# Densities of states near the Fermi level across crystals of space group Cmmm

Using FLEUR with PBE, we obtained the densities of states near the Fermi level of 9 crystals of space group Cmmm, listed in the table below. All crystals entered the calculations in structures previously relaxed with PBEsol. Unlike the other columns, the mean atomic mass comes from the formula and not from the calculations.

| crystal | mean atomic mass (u) | DOS within 0.2 eV of the Fermi level (states/eV per atom) |
|---|---|---|
| TaMo3 | 117.2 | 0.468 |
| Hf4CN3 | 96.0 | 0.252 |
| TiTa3C4 | 79.8 | 0.301 |
| Hf3TiC4 | 78.9 | 0.143 |
| Hf3TiB4 | 78.3 | 0.532 |
| MnCo | 56.9 | 1.474 |
| Zr4CN3 | 52.4 | 0.282 |
| NbCoO4 | 36.0 | 0.346 |
| Ti4CN3 | 30.7 | 0.357 |

No crystal in the table exceeds the density of states near the Fermi level of MnCo, and none falls below that of Hf3TiC4. We find no clear link between the density of states near the Fermi level and the mean atomic mass for this set of crystals. Going down the group in the series Ti4CN3 0.357 states/eV per atom, Zr4CN3 0.282 states/eV per atom, Hf4CN3 0.252 states/eV per atom, the density of states near the Fermi level decreases at every step.